Band gap and ionisation energy of films with (0001) faces

The table below gives the band gap and ionisation energy of 7 films with (0001) faces. All values were obtained from LDA calculations carried out in GPAW 26.7.0.

```json
[
  {"crystal": "LuOF(0001)", "crystal structure": "R-3m", "film": "6.2 Å", "band gap (eV)": 4.5, "ionisation energy (eV)": 6.8},
  {"crystal": "MgSnO3(0001)", "crystal structure": "R-3", "film": "9.3 Å", "band gap (eV)": 3.2, "ionisation energy (eV)": 6.3},
  {"crystal": "GeO2(0001)", "crystal structure": "P3_221", "film": "7.5 Å", "band gap (eV)": 2.9, "ionisation energy (eV)": 8.4},
  {"crystal": "CdSnO3(0001)", "crystal structure": "–", "film": "15 Å, Cd at the surface", "band gap (eV)": 1.5, "ionisation energy (eV)": 6.7},
  {"crystal": "Sn(0001)", "crystal structure": "P6_3/mmc", "film": "3.8 Å, H-capped", "band gap (eV)": 0.7, "ionisation energy (eV)": 5.0},
  {"crystal": "SiSn(0001)", "crystal structure": "R-3m", "film": "13.7 Å, H-capped", "band gap (eV)": 0.5, "ionisation energy (eV)": 4.7},
  {"crystal": "K3P(0001)", "crystal structure": "P6_3/mmc", "film": "4.9 Å", "band gap (eV)": 0.3, "ionisation energy (eV)": 2.3}
]
```

- A larger band gap is, on the whole, accompanied by a higher ionisation energy.
- The comparison of LuOF(0001) with GeO2(0001) runs counter to this trend. Although LuOF(0001) has the larger band gap of the two (4.5 eV against 2.9 eV), its ionisation energy is lower (6.8 eV against 8.4 eV).
- Crystals that contain oxygen, of which there are 4, show a mean ionisation energy of 7.0 eV, against 4.0 eV for the rest of the table.
- GeO2(0001) shows the highest ionisation energy (8.4 eV) and K3P(0001) the lowest (2.3 eV).